Calculations with PBE+D3 in GPAW were carried out for 11 crystals of space group Pm. The table lists the resulting band gaps. The crystal structures had been relaxed with PBE beforehand. The mean atomic mass column was taken from the formula, not from the calculations.

| crystal | band gap (eV) | mean atomic mass (u) |
|---|---|---|
| AlGaIn2Sb4 | 0.000 | 101.7 |
| GaIn5As4P2 | 0.000 | 83.8 |
| InB3Sb2P2 | 0.000 | 56.6 |
| Ce2Br3Cl3 | 0.000 | 78.3 |
| Ga3InAs4 | 0.000 | 78.0 |
| Na2SbH2I | 0.461 | 49.4 |
| Al3BAs4 | 0.527 | 48.9 |
| Ga3InN4 | 0.875 | 47.5 |
| Ga3InP4 | 0.938 | 56.0 |
| SiGe5N8 | 2.302 | 35.9 |
| Al2GaBN4 | 3.597 | 23.8 |

Down the series Ga3InN4 0.875 eV, Ga3InP4 0.938 eV, Ga3InAs4 0.000 eV, only one element changed, but the band gap went up at some steps and down at others. In most cases, the crystals with the larger band gap showed the lower mean atomic mass.

The trend did not hold for Ga3InP4 compared with Al3BAs4. Although Ga3InP4 had the larger band gap (0.938 eV versus 0.527 eV), its mean atomic mass (56.0 u) was higher than that of Al3BAs4 (48.9 u). Averaged over the 3 crystals that contain nitrogen, the band gap was 2.258 eV. For the rest it was 0.241 eV.